The table lists the mean nearest-neighbour distance and degree of spin polarisation near the Fermi level of 15 crystals of space group Cmmm, which I calculated with PBEsol in VASP.

| crystal | mean nearest-neighbour distance (Å) | degree of spin polarisation (%) |
|---|---|---|
| Fe3Ni | 2.4091 | 6 |
| MnCuF4 | 1.9794 | 100 |
| CoW5 | 2.6507 | 19 |
| ZrV3N4 | 2.0697 | 17 |
| BaCr3O4 | 2.0605 | 59 |
| Mn4AlInB4 | 2.0219 | 13 |
| Al4CoPtRu2 | 2.5380 | 5 |
| VCrO4 | 1.8959 | 92 |
| CoW7 | 2.6836 | 20 |
| TaVO4 | 1.9845 | 89 |
| BaFe3O4 | 1.9996 | 81 |
| MnAu5 | 2.8222 | 24 |
| MnWO4 | 1.9483 | 39 |
| VSO | 2.0472 | 38 |
| NaMnH4 | 1.7369 | 70 |

The highest degree of spin polarisation near the Fermi level I found is that of MnCuF4 (100 %). The lowest degree of spin polarisation near the Fermi level is that of Al4CoPtRu2 (5 %). Most crystals with a larger mean nearest-neighbour distance have a lower degree of spin polarisation near the Fermi level. An exception to this tendency: MnAu5 has a mean nearest-neighbour distance of 2.8222 Å, above the 2.4091 Å of Fe3Ni, but its degree of spin polarisation near the Fermi level (24 %) is higher than that of Fe3Ni (6 %). I find a further exception in NaMnH4 and MnCuF4. For NaMnH4 I get a mean nearest-neighbour distance of 1.7369 Å and a degree of spin polarisation near the Fermi level of 70 %, whereas MnCuF4, with the larger mean nearest-neighbour distance of 1.9794 Å, has a degree of spin polarisation near the Fermi level of 100 %, which is higher.